### Table of volume per atom and Fermi velocity for crystals that contain scandium

The table holds calculated volume per atom and Fermi velocity. It covers 10 crystals that contain scandium. The method is PBEsol, and the program is GPAW.

| crystal | volume per atom (Å³) | mean Fermi velocity (×10⁵ m/s) |
|---|---|---|
| ScVZn2 (P4/mmm) | 15.66 | 2.0 |
| LiSc2Pt (Heusler) | 17.44 | 2.3 |
| ScCd2Ru (Heusler) | 17.68 | 3.2 |
| LiScAuSn (F-43m) | 18.11 | 4.1 |
| ScC2 (P6/mmm) | 8.14 | 6.6 |
| ScZrCu2 (Pm) | 16.91 | 2.0 |
| ScAlSb2 (P4/mmm) | 24.11 | 5.6 |
| ScHf2Nb (Pmm2) | 20.79 | 2.9 |
| MgSc2Al (Heusler) | 20.25 | 3.1 |
| Sc3Cu (Cu3Au type) | 19.56 | 1.3 |

The volume per atom ranges from 8.14 Å³ for ScC2 to 24.11 Å³ for ScAlSb2. No clear trend links volume per atom and Fermi velocity in these data.